We calculated the density and volume per atom of 8 crystals of space group Imma that contain nitrogen with PET-OMAD-S, using UPET, and the results are collected in the following table. Unlike the other columns, the mean atomic mass is determined by the formula alone and is not a result of the calculations.

```
crystal    mean atomic mass (u)  density (g/cm³)  volume per atom (Å³)
Zr2HfTiN4                  58.1              8.7                11.148
ScGaN2                     35.7              5.7                10.365
Si2GeN4                    26.4              5.0                 8.847
TiMoN                      52.6              7.4                11.753
Nb2CN                      53.0              8.1                10.804
Zr2CN                      52.1              7.1                12.238
Zr3TiN4                    47.2              7.0                11.239
ZrTi3N4                    36.4              6.0                10.001
```

Of all entries, Zr2HfTiN4 shows the highest density, 8.7 g/cm³, and Si2GeN4 the lowest, 5.0 g/cm³. Sorting the crystals by density or by mean atomic mass gives the identical sequence.